### Density of states near the Fermi level and net spin moment per atom of films that contain nickel

Calculations with vdW-DF-cx in SIESTA gave the density of states near the Fermi level and net spin moment per atom of 9 films that contain nickel shown in the table. All structures had been relaxed beforehand using PBE.

```json
[
  {"crystal": "Ni2Pd(11-20)", "crystal structure": "P-3m1", "film": "6.6 Å", "DOS within 0.2 eV of the Fermi level (states/eV per atom)": 1.88, "net moment per atom (μB)": 0.581},
  {"crystal": "NiPd(001)", "crystal structure": "Pmmn", "film": "10.8 Å", "DOS within 0.2 eV of the Fermi level (states/eV per atom)": 1.76, "net moment per atom (μB)": 0.547},
  {"crystal": "NiPt(11-20)", "crystal structure": "WC type", "film": "6.8 Å", "DOS within 0.2 eV of the Fermi level (states/eV per atom)": 1.73, "net moment per atom (μB)": 0.523},
  {"crystal": "Ni3Pt2(001)", "crystal structure": "C2/m", "film": "8.4 Å", "DOS within 0.2 eV of the Fermi level (states/eV per atom)": 1.71, "net moment per atom (μB)": 0.604},
  {"crystal": "CoNiPt(001)", "crystal structure": "P2/m", "film": "12.8 Å", "DOS within 0.2 eV of the Fermi level (states/eV per atom)": 1.29, "net moment per atom (μB)": 0.971},
  {"crystal": "FeNi3(111)", "crystal structure": "Cu3Au type", "film": "4.1 Å", "DOS within 0.2 eV of the Fermi level (states/eV per atom)": 1.24, "net moment per atom (μB)": 1.205},
  {"crystal": "FeNi(11-20)", "crystal structure": "WC type", "film": "8.8 Å", "DOS within 0.2 eV of the Fermi level (states/eV per atom)": 1.03, "net moment per atom (μB)": 1.725},
  {"crystal": "Fe3Ni2(001)", "crystal structure": "Immm", "film": "20.0 Å", "DOS within 0.2 eV of the Fermi level (states/eV per atom)": 0.92, "net moment per atom (μB)": 1.833},
  {"crystal": "NiO(001)", "crystal structure": "rock salt", "film": "8.4 Å", "DOS within 0.2 eV of the Fermi level (states/eV per atom)": 0.81, "net moment per atom (μB)": 0.800}
]
```

A larger net spin moment per atom mostly goes with a lower density of states near the Fermi level. Ni2Pd(11-20) and NiPt(11-20) do not follow this tendency. The net spin moment per atom of Ni2Pd(11-20) is larger (0.581 μB vs. 0.523 μB), yet its density of states near the Fermi level is higher than that of NiPt(11-20) (1.88 states/eV per atom vs. 1.73 states/eV per atom). Net spin moment per atom: maximum 1.833 μB for Fe3Ni2(001), minimum 0.523 μB for NiPt(11-20).